Results for crystals of space group P31m: longitudinal speed of sound, elastic constant C33, density and maximum zone-centre phonon frequency without LO shift

Using UPET at the PET-OMAD-S level, we calculated the longitudinal speed of sound, elastic constant C33, density and maximum zone-centre phonon frequency without LO shift of 9 crystals of space group P31m. The results are tabulated below.

\begin{tabular}{lrrrr}
\hline
crystal & longitudinal speed of sound (km/s) & C33 (GPa) & density (g/cm³) & max. phonon at Γ, no LO shift (cm⁻¹) \\
\hline
Al6PN5 & 9.7 & 303.66 & 3.099 & 718.9 \\
TaWCN & 6.4 & 772.00 & 15.419 & 712.2 \\
Ti5NbC3 & 6.7 & 272.70 & 5.192 & 667.3 \\
Al6P5N & 7.8 & 187.27 & 2.500 & 593.1 \\
AlGa2In3P6 & 5.2 & 148.65 & 4.233 & 402.2 \\
Mg6Te2SeS3 & 4.5 & 62.09 & 3.026 & 335.0 \\
AlGa2In3As6 & 4.3 & 121.06 & 5.214 & 322.9 \\
Mg5ZnTe6 & 3.6 & 61.12 & 4.064 & 255.7 \\
Ca6Sb3Br2Cl & 3.6 & 50.51 & 3.253 & 222.7 \\
\hline
\end{tabular}

Of the crystals listed, TaWCN has the highest elastic constant C33 (772.00 GPa) and Ca6Sb3Br2Cl the lowest (50.51 GPa). There is a broad tendency for a higher maximum zone-centre phonon frequency without LO shift to go with a higher elastic constant C33.

The tendency does not hold for Al6PN5 and TaWCN. The maximum zone-centre phonon frequency without LO shift is 718.9 cm⁻¹ for Al6PN5 and 712.2 cm⁻¹ for TaWCN, while the elastic constant C33 is 303.66 GPa and 772.00 GPa respectively, so the elastic constant C33 of Al6PN5 is lower. Although the maximum zone-centre phonon frequency without LO shift of Al6PN5 (718.9 cm⁻¹) is close to that of TaWCN (712.2 cm⁻¹), their elastic constant C33 differs markedly: 303.66 GPa against 772.00 GPa.